Volume per atom, formation energy and maximum atomic spin moment of crystals of space group Cmcm that contain oxygen: calculated values

This exercise uses calculated data for 21 crystals of space group Cmcm that contain oxygen. The table gives volume per atom, formation energy and maximum atomic spin moment, obtained with PBE+U in VASP 6.6.1. Note on the mass column: it comes from the formula alone, not from the calculations.

```
crystal     volume per atom (Å³)  formation energy (eV/atom)  mean atomic mass (u)  max. spin moment of an atom (μB)
EuTiSi2O7                   12.9                      -3.380                    33                               6.7
MnCrNiO4                    12.0                      -1.682                    33                               4.6
SrLaFeO4                    13.9                      -2.931                    49                               4.2
Li2MnCu2O4                  10.8                      -1.505                    29                               4.0
Rb3MnPtO4                   20.3                      -1.584                    63                               3.8
FeSeO4                      13.3                      -1.341                    33                               3.8
Hf2FeO5                     13.7                      -3.381                    62                               3.8
KLi2MnO3                    12.8                      -1.882                    22                               3.8
NaVFeO4                     12.8                      -2.151                    28                               3.7
MnCr2O5                     11.3                      -2.105                    30                               3.5
CoGe2PbO7                   14.7                      -1.620                    48                               3.1
Li4MnO4                      9.9                      -2.051                    16                               3.0
MnCo2BiO6                   13.4                      -1.418                    48                               2.7
La3Co2O7                    13.1                      -2.900                    54                               2.4
CrCdNiO4                    13.0                      -1.490                    41                               2.0
VNiO3F2                     12.3                      -1.989                    28                               1.9
NiMoO3F2                    12.9                      -2.127                    34                               1.8
BaVGe2O7                    15.1                      -2.482                    41                               1.1
Ba2V2O7                     13.5                      -2.768                    44                               0.0
YMg2VO6                     13.6                      -3.006                    28                               0.0
SrLi2V2O7                   10.7                      -2.562                    26                               0.0
```

The volume per atom ranges from 9.9 Å³ for Li4MnO4 to 20.3 Å³ for Rb3MnPtO4. So Rb3MnPtO4 has the largest value, and Li4MnO4 has the smallest. A tendency appears when we sort by the mean atomic mass. As the mean atomic mass becomes higher, the volume per atom mostly becomes larger. NiMoO3F2 and YMg2VO6 run against this tendency. Although NiMoO3F2 has the higher mean atomic mass (34 u, compared with 28 u for YMg2VO6), its volume per atom of 12.9 Å³ is smaller than the 13.6 Å³ of YMg2VO6. Next, compare La3Co2O7 with BaVGe2O7. This comparison also goes against the tendency. The mean atomic mass is 54 u for La3Co2O7 and 41 u for BaVGe2O7, so the mean atomic mass of La3Co2O7 is higher. The volume per atom is 13.1 Å³ for La3Co2O7 and 15.1 Å³ for BaVGe2O7. Thus the volume per atom of La3Co2O7 is smaller than that of BaVGe2O7.

Calculations of this kind do not tell us whether all of these crystals can be made. Some of them exist only on paper.